Computed band gap and net spin moment per atom of crystals that contain rubidium

The following table presents the band gap and net spin moment per atom of 6 crystals that contain rubidium, as calculated with WC using FLEUR. The atomic positions and cell shapes were taken from earlier relaxations carried out with PBEsol. The column for mean atomic mass is derived from the composition of each crystal rather than from the calculations.

```
crystal,structure,mean atomic mass (u),band gap (eV),net moment per atom (μB)
RbSmTe2,R-3m,122.76,0.00,1.3
RbNdTe2,R-3m,121.23,0.00,0.8
Rb2MnTe2,Ibam,96.21,0.79,1.0
Rb2VAsP,Immm,65.55,0.00,0.4
RbNiCl3,P6_3/mmc,50.10,0.90,0.4
RbMnF3,cubic perovskite,39.48,2.64,0.0
```

In general, the band gap tends to be smaller where the mean atomic mass is higher. Rb2MnTe2 and Rb2VAsP do not follow the tendency. The mean atomic mass is 96.21 u for Rb2MnTe2 and 65.55 u for Rb2VAsP, so higher for Rb2MnTe2, while the band gap of Rb2MnTe2 (0.79 eV) is larger than that of Rb2VAsP (0.00 eV).